## Lattice parameter c and mean nearest-neighbour distance in crystals of the CdI2 type

The lattice parameter c and mean nearest-neighbour distance shown here were calculated for 9 crystals of the CdI2 type with CP2K 2026.2 at the PBE level.

| crystal | c (Å) | mean nearest-neighbour distance (Å) |
|---|---|---|
| V2C | 4.52 | 2.0232 |
| Nb2C | 4.98 | 2.1966 |
| W2Mo | 2.75 | 2.7443 |
| Ni2Rh | 6.24 | 2.5355 |
| Ta2C | 4.95 | 2.1876 |
| TiMo2 | 2.81 | 2.7120 |
| WMo2 | 2.74 | 2.7390 |
| Ta2W | 2.84 | 2.8021 |
| TiW2 | 2.76 | 2.7338 |

At 6.24 Å, the lattice parameter c of Ni2Rh is the largest in the table. At 2.74 Å, that of WMo2 is the smallest. For most crystals, the larger the lattice parameter c, the smaller the mean nearest-neighbour distance. Compare Ni2Rh and V2C. With 6.24 Å, the lattice parameter c of Ni2Rh is larger than the 4.52 Å of V2C, yet its mean nearest-neighbour distance, 2.5355 Å, is larger than 2.0232 Å. The values V2C 4.52 Å, Nb2C 4.98 Å, Ta2C 4.95 Å show that the lattice parameter c is not monotonic down the group.